Listed below are density and volume per atom for 11 crystals that contain copper. None of the values is measured, since all come from SevenNet-l3i5 calculations in SevenNet.

```
crystal,density (g/cm³),volume per atom (Å³)
Li2Mn3CuO8 (R-3m),4.2,10.4
CuF (I4/mmm),5.7,11.9
Co3CuAg2Ir6 (Pm),16.1,13.8
CuW (Pmma),14.8,13.9
CuPt (NiAs type),15.3,14.0
TiCu2Au (F-43m),10.5,14.7
TaCuIr2 (P4/mmm),17.7,14.8
GdCu5 (P6/mmm),8.7,15.1
Mn2Cu2SbAs (P4mm),7.7,15.6
BaSrCuO3 (C2/m),5.7,16.3
LiTi4CuS8 (F-43m),3.4,18.3
```

Across the table, the volume per atom is largest for LiTi4CuS8 and smallest for Li2Mn3CuO8. The two values are 18.3 Å³ and 10.4 Å³. The volume per atom varies without a clear dependence on the density. In g/cm³, density equals 1.6605 times the mean atomic mass in u divided by the volume per atom in Å³.